## Computed transverse speed of sound and elastic constant C44 for a set of crystals of space group R-3m

The table lists the transverse speed of sound and elastic constant C44 of 11 crystals of space group R-3m, calculated with PET-OMAD-S+D3(BJ) in UPET 0.3.1. Some of the crystals here exist only on paper, and calculations of this sort cannot show which of them can be made.

| crystal | transverse speed of sound (km/s) | C44 (GPa) |
|---|---|---|
| Si3Ge3N8 | 6.2 | 188 |
| YSc6N7 | 5.9 | 171 |
| Sc6AlN7 | 6.2 | 166 |
| ScAl2GaN4 | 5.8 | 150 |
| YScAl2N4 | 5.4 | 132 |
| Y2Al5InN8 | 5.1 | 128 |
| Sc6GaN7 | 5.5 | 127 |
| Y2Al3In3N8 | 4.0 | 110 |
| GaInN2 | 3.6 | 106 |
| LaOF | 3.8 | 73 |
| ZnGeN2 | 4.0 | 65 |

- Splitting the table, the 5 crystals that contain scandium give a mean transverse speed of sound of 5.8 km/s, while the others give 4.5 km/s.
- On the whole, the transverse speed of sound tends to be higher where the elastic constant C44 is higher.
- The tendency does not hold for GaInN2 and ZnGeN2. Although GaInN2 has a higher elastic constant C44 (106 GPa, against 65 GPa for ZnGeN2), its transverse speed of sound of 3.6 km/s is lower than the 4.0 km/s of ZnGeN2.